### Crystals that contain sulfur compared by elastic constant C44 and band gap

For 6 crystals that contain sulfur we computed the elastic constant C44 and band gap at the PBEsol level in VASP 6.6.1. The results are given in the following table.

```
crystal      structure  C44 (GPa)  band gap (eV)
CsKS            P4/nmm       6.21           2.35
Rb2S      antifluorite       6.80           2.00
CsYS2             R-3m      27.23           1.96
CuSbS2            P3m1      26.00           0.33
Ni3Pb2S2          R-3m      37.77           0.00
HgPbS2          P4/mmm      17.37           0.00
```

Crystals with a higher elastic constant C44 tend to have a smaller band gap, though not in every case. For CsYS2 against HgPbS2 it works the other way: the higher elastic constant C44 belongs to CsYS2 (27.23 GPa against 17.37 GPa), but the band gap of CsYS2 is larger (1.96 eV against 0.00 eV). PBEsol typically underestimates band gaps relative to measured values.